**Films with (11-20) faces and their minimum direct gap, ionisation energy and electron affinity**

We ran PBEsol calculations in SIESTA 5.4.2 for 14 films with (11-20) faces. The table shows the resulting minimum direct gap, ionisation energy and electron affinity. Structure relaxation was a separate step. It used another method, r2SCAN.

| crystal | crystal structure | film | minimum direct gap (eV) | ionisation energy (eV) | electron affinity (eV) |
|---|---|---|---|---|---|
| BaMgC2O6(11-20) | R-3m | 7.5 Å | 3.858 | 6.0 | 2.17 |
| SiC(11-20) | wurtzite | 9.2 Å, H-capped | 2.708 | 5.1 | 2.35 |
| CaCuP(11-20) | P6_3/mmc | 8.0 Å | 0.929 | 3.5 | 2.65 |
| ZnS(11-20) | wurtzite | 3.8 Å | 3.689 | 6.4 | 2.75 |
| AlBSbN(11-20) | P3m1 | 3.4 Å | 1.705 | 4.8 | 3.07 |
| SrAlSnH(11-20) | P3m1 | 4.5 Å | 0.980 | 3.5 | 3.09 |
| MgZnO2(11-20) | R3m | 8.1 Å | 2.157 | 5.4 | 3.33 |
| Ge3Sn(11-20) | R3m | 6.3 Å, H-capped | 1.484 | 4.5 | 3.34 |
| In3AsPN(11-20) | P3m1 | 4.0 Å | 1.665 | 5.3 | 3.66 |
| Al2SbP(11-20) | P3m1 | 18.4 Å | 0.808 | 4.5 | 3.79 |
| GaInP2(11-20) | R3m | 8.0 Å | 1.704 | 5.2 | 3.87 |
| Al4Sb3As(11-20) | R3m | 8.5 Å | 1.188 | 4.9 | 4.02 |
| BaRu2O6(11-20) | P-31m | 5.3 Å | 0.387 | 4.9 | 4.48 |
| Zr2HfS6(11-20) | P-3m1 | 7.0 Å | 1.129 | 5.8 | 4.76 |

As a rule, a higher ionisation energy comes with a larger minimum direct gap. There may be exceptions. The trend is not strict. For Zr2HfS6(11-20) the ionisation energy is 5.8 eV, for AlBSbN(11-20) it is 4.8 eV. So Zr2HfS6(11-20) has the higher ionisation energy. But the minimum direct gap of Zr2HfS6(11-20) (1.129 eV) is smaller than that of AlBSbN(11-20) (1.705 eV). Compare BaRu2O6(11-20) with SrAlSnH(11-20) as well. The ionisation energy is 4.9 eV for BaRu2O6(11-20) and 3.5 eV for SrAlSnH(11-20). So BaRu2O6(11-20) has the higher ionisation energy. But the minimum direct gap of BaRu2O6(11-20) (0.387 eV) is smaller than that of SrAlSnH(11-20) (0.980 eV). This is a further exception.